Below are 10 crystals of two elements with their electronic permittivity and minimum direct gap. All values are calculated: r2SCAN, run in the unnamed code.

```
crystal	electronic relative permittivity	minimum direct gap (eV)
GaP (R-3m)	11.0	1.6
SrF2 (fluorite)	2.2	7.7
ZnSe (wurtzite)	6.3	1.9
ThO2 (Pnma)	5.0	4.0
BaF2 (Pnma)	2.5	7.7
CeO2 (fluorite)	6.9	2.3
SrO2 (Cmcm)	2.7	3.4
SiF3 (Fm-3m)	2.3	5.0
AlSb (wurtzite)	10.0	1.4
CN (Pnnm)	5.1	5.0
```

Crystals with a larger minimum direct gap mostly have a lower electronic permittivity. Compare CN and SrO2. The minimum direct gap of CN is larger (5.0 eV against 3.4 eV), but its electronic permittivity, 5.1, is higher than that of SrO2, 2.7.